### Calculated work function and surface energy of films that contain aluminium

We used VASP 6.6.1 with PBEsol to calculate the work function and surface energy of 12 films that contain aluminium. The table shows the values.

\begin{tabular}{lrrrr}
\hline
crystal & crystal structure & film & work function (eV) & surface energy (J/m²) \\
\hline
Al4SbP3(11-20) & R3m & 6.0 Å & 5.15 & 0.83 \\
AlGa4As5(100) & I-4 & 4.5 Å & 4.69 & 1.10 \\
Al2CuPt(100) & P2\_1 & 9.5 Å & 4.65 & 1.86 \\
Al3Cu(110) & P4/mmm & 5.9 Å & 4.55 & 1.31 \\
TiTaAl6(010) & C2/m & 9.5 Å & 4.42 & 2.10 \\
AlNi(10-10) & R-3m & 4.7 Å & 4.41 & 1.71 \\
Al2Ni(11-20) & P-3m1 & 9.7 Å & 4.38 & 1.59 \\
AlGa(010) & Cm & 4.5 Å & 4.36 & 0.93 \\
ZrHfAl6(100) & I4mm & 9.9 Å & 4.32 & 1.86 \\
Al2Ga(100) & C2/m & 21.0 Å & 4.13 & 0.77 \\
ScAlAg2(110) & Heusler & 9.2 Å & 4.09 & 1.37 \\
Sc2AlN3(010) & C2/c & 4.6 Å & 3.55 & 3.03 \\
\hline
\end{tabular}

The work function ranges from 3.55 eV for Sc2AlN3(010) to 5.15 eV for Al4SbP3(11-20). No clear relation between the surface energy and the work function is apparent in these data.